Computed defect formation energy and outward shift of the neighbours across point defects in crystals that contain hafnium

Calculated values of defect formation energy and outward shift of the neighbours are given for 8 point defects in crystals that contain hafnium. The calculations used PBE in the unnamed plane-wave code.

```
crystal   crystal structure                                                                                defect  defect formation energy (eV)  mean outward shift of neighbours (Å)
Zr2Hf2N3                R3m  N vacancy (next to 6 Zr), −0.8% biaxial strain in the (0001) plane, cell of 27 atoms                           3.2                                  0.03
HfTi7Si8                 Pm                                            Si vacancy (site 8 of 8), cell of 31 atoms                           2.6                                 -0.03
ZrHf3O8                  P1                                             O vacancy (site 7 of 8), cell of 23 atoms                           6.2                                  0.00
HfMoN2                P-6m2                                                          Hf vacancy, cell of 31 atoms                           2.9                                 -0.02
HfNb2VC4                R3m                                   C vacancy (next to 3 Hf and 3 Nb), cell of 31 atoms                           0.9                                  0.06
ZrHf2N4                  Pm                                     Zr-on-Hf antisite (site 4 of 4), cell of 28 atoms                           0.1                                  0.01
HfW5N6                P-31m                                             W vacancy (site 3 of 3), cell of 35 atoms                          -1.2                                  0.03
HfTaC2                 R-3m                                                          Hf vacancy, cell of 27 atoms                           5.9                                  0.06
```

Of all the entries, the O vacancy in ZrHf3O8 has the highest defect formation energy, at 6.2 eV. The lowest defect formation energy, -1.2 eV, is found for the W vacancy in HfW5N6. The data show no evident relation between the defect formation energy and the outward shift of the neighbours. Crystals that contain nitrogen (4 in the table) average 1.2 eV in defect formation energy, and the rest 3.9 eV. Defect energies are for neutral defects, with atoms exchanged with the pure elements.